A table of films with (110) faces: band gap, electron affinity and ionisation energy

What follows is a set of 8 films with (110) faces, with the band gap, electron affinity and ionisation energy of each worked out by calculation with PBE in ABINIT 10.8.3.

| crystal | crystal structure | film | band gap (eV) | electron affinity (eV) | ionisation energy (eV) |
|---|---|---|---|---|---|
| LiH(110) | rock salt | 11.4 Å | 3.08 | 1.310 | 4.4 |
| KCl(110) | CsCl type | 10.9 Å | 4.19 | 1.384 | 5.6 |
| SiC(110) | zinc blende | 15.5 Å, H-capped | 1.69 | 3.368 | 5.1 |
| Si(110) | Ia-3 | 9.4 Å, H-capped | 0.52 | 4.005 | 4.5 |
| BN(110) | zinc blende | 6.4 Å | 2.23 | 4.289 | 6.5 |
| AlP(110) | zinc blende | 7.8 Å | 1.45 | 4.329 | 5.8 |
| InN(110) | zinc blende | 5.4 Å | 0.59 | 4.561 | 5.2 |
| Al5As3P2(110) | – | 10 Å, P at the surface | 0.83 | 4.586 | 5.4 |

Of all the crystals here, KCl(110) has the largest band gap, at 4.19 eV, and Si(110) the smallest band gap, at 0.52 eV. The band gap and the electron affinity pull in opposite directions for most of these crystals, a larger band gap generally coming with a smaller electron affinity. One pair that breaks the pattern is AlP(110) and Si(110). Although AlP(110) has a larger band gap (1.45 eV, compared with 0.52 eV for Si(110)), its electron affinity is larger (4.329 eV, compared with 4.005 eV).